### Density and maximum atomic spin moment of crystals that contain calcium

Using GPAW and r2SCAN, the density and maximum atomic spin moment were calculated for 11 crystals that contain calcium, as listed in the table below.

| crystal | structure | density (g/cm³) | max. spin moment of an atom (μB) |
|---|---|---|---|
| Ca2Mn3O8 | C2/m | 4.1 | 2.856 |
| CaMgMn3O8 | Cm | 4.2 | 2.852 |
| CaCrO2 | P4/mmm | 4.3 | 2.752 |
| CaMnO3 | Pnma | 4.6 | 2.770 |
| CaNiO2 | P4/mmm | 4.8 | 0.519 |
| Ca2CoWO6 | Fm-3m | 5.9 | 2.694 |
| SrCaRu2O6 | Imm2 | 6.0 | 1.456 |
| SrCaRu2O6 | I-42m | 6.0 | 1.451 |
| BaCaRu2O6 | I-42m | 6.4 | 1.427 |
| BaCaCoWO6 | F-43m | 6.8 | 2.674 |
| CaRu2PbO6 | I-42m | 7.6 | 1.428 |

As a rule, the density goes down as the maximum atomic spin moment goes up, though not in every case. BaCaCoWO6 does not fit this tendency. Its maximum atomic spin moment is larger than that of CaNiO2 (2.674 μB against 0.519 μB), yet its density is higher (6.8 g/cm³ against 4.8 g/cm³). Splitting the table helps here: 3 crystals contain manganese, with a mean maximum atomic spin moment of 2.826 μB, against 1.800 μB for the others.